Calculated band gaps for crystals that contain yttrium

This table covers 13 crystals that contain yttrium. It shows band gaps. These were computed with PBE, using SIESTA. Geometry: relaxed with PBEsol before the calculations shown here. Note on the mass column: it is taken from the formula, not from the calculations.

| crystal | structure | mean atomic mass (u) | band gap (eV) |
|---|---|---|---|
| YSc2N3 | I4/mmm | 36.81 | 0.000 |
| YOs2 | P6_3/mmc | 156.46 | 0.000 |
| YSc4N5 | R-3m | 33.88 | 0.000 |
| Y2Sc2Si3 | P-6m2 | 50.28 | 0.000 |
| La2YTiO6 | P3m1 | 51.06 | 0.000 |
| YAl3 | P6_3/mmc | 42.46 | 0.000 |
| YScAlN3 | P3m1 | 33.81 | 0.280 |
| YScAlN3 | Imm2 | 33.81 | 0.506 |
| Y4Sc2GaInN8 | Cm | 46.38 | 0.755 |
| YScGaN3 | Imm2 | 40.93 | 0.909 |
| KY2CuS4 | Cmcm | 51.09 | 0.937 |
| LaYSc2O6 | I-42m | 41.37 | 3.287 |
| YScO3 | R-3c | 36.37 | 3.513 |

YScGaN3 and LaYSc2O6 have nearly the same mean atomic mass: 40.93 u and 41.37 u. Their band gap differs clearly: 0.909 eV against 3.287 eV. In this table, mean atomic mass and band gap show no clear relation. Consider the 3 crystals that contain oxygen. On average their band gap is 2.267 eV. The remaining crystals average 0.339 eV.